The table lists the electron affinity, band gap and ionisation energy of 10 films with (11-20) faces, calculated with PBE in CP2K.

```
crystal	crystal structure	film	electron affinity (eV)	band gap (eV)	ionisation energy (eV)
Al2GaAs2P(11-20)	P3m1	7.9 Å	4.0	1.25	5.257
Si3GeSnC3(11-20)	P3m1	8.5 Å	4.3	0.19	4.537
AlAgTe2(11-20)	R-3m	8.2 Å	2.9	2.31	5.234
AlGaAsN(11-20)	P3m1	3.5 Å	3.2	2.17	5.355
In2AsP(11-20)	R3m	4.3 Å	3.5	1.74	5.224
Ge3Sn(11-20)	P3m1	4.2 Å, H-capped	3.0	2.43	5.418
SrSb2O6(11-20)	P-31m	8.1 Å	5.4	1.75	7.171
AlGaIn2N4(11-20)	P3m1	8.4 Å	4.5	0.82	5.353
Pb3TeSeS(11-20)	P3m1	4.4 Å	3.2	1.51	4.752
InAuTe2(11-20)	R3m	6.9 Å	4.3	0.41	4.732
```

Across the table, the ionisation energy and the band gap mostly increased together. Against this tendency, the ionisation energy of AlGaIn2N4(11-20) (5.353 eV) exceeded that of In2AsP(11-20) (5.224 eV), while the band gap of AlGaIn2N4(11-20), at 0.82 eV, was smaller than that of In2AsP(11-20), at 1.74 eV. Of the crystals listed, Ge3Sn(11-20) had the largest band gap (2.43 eV) and Si3GeSnC3(11-20) the smallest (0.19 eV). The mean band gap was 0.99 eV among the 3 crystals that contain indium and 1.66 eV among the others. The band gap of Ge3Sn(11-20) (2.43 eV) and that of AlGaIn2N4(11-20) (0.82 eV) differed clearly, although their ionisation energy was nearly the same, at 5.418 eV and 5.353 eV.